# Effective hole mass and volume per atom of crystals that contain bismuth

Using LDA as implemented in SIESTA 5.4.2, we obtain the effective hole mass and volume per atom of 16 crystals that contain bismuth, shown in the table.

```
crystal,hole mass (mₑ),volume per atom (Å³)
CaMg2Bi2 (P-3m1),0.10,28.6
BaMg2Bi2 (P-3m1),0.13,32.6
Bi3SbTe3S3 (R3m),0.19,28.2
CaMg2BiAs (P3m1),0.20,25.3
LiBiO2 (P-6m2),0.23,15.5
YBi3Cl12 (Im-3m),0.23,37.5
Cs2AgBiBr6 (Fm-3m),0.32,33.6
InBiSe3 (R3m),0.32,26.2
BiTeF (P6_3mc),0.35,26.0
GaAu2BiO4 (P-3m1),0.43,14.1
InBi2SbS6 (R3m),0.43,23.4
Ca2TaBiO6 (I4/m),0.49,13.6
TaBiC2 (R3m),0.64,18.4
BiSb3Br4O4 (I4mm),0.79,19.1
BiSbBr2O2 (Imma),1.16,19.3
GaCu2BiO4 (P-3m1),1.79,13.4
```

In most cases, the crystal with the larger volume per atom has the smaller effective hole mass. Compared with LiBiO2, InBi2SbS6 has a larger volume per atom (23.4 Å³ against 15.5 Å³) but a larger effective hole mass (0.43 mₑ against 0.23 mₑ), contrary to the trend. BiSbBr2O2 also departs from the trend. It has the larger volume per atom (19.3 Å³ against 14.1 Å³ for GaAu2BiO4), yet its effective hole mass is larger (1.16 mₑ against 0.43 mₑ). GaCu2BiO4 has the largest effective hole mass in the table (1.79 mₑ), and CaMg2Bi2 has the smallest effective hole mass (0.10 mₑ). Close agreement in volume per atom, 13.6 Å³ for Ca2TaBiO6 and 13.4 Å³ for GaCu2BiO4, comes with a clear difference in effective hole mass, 0.49 mₑ and 1.79 mₑ.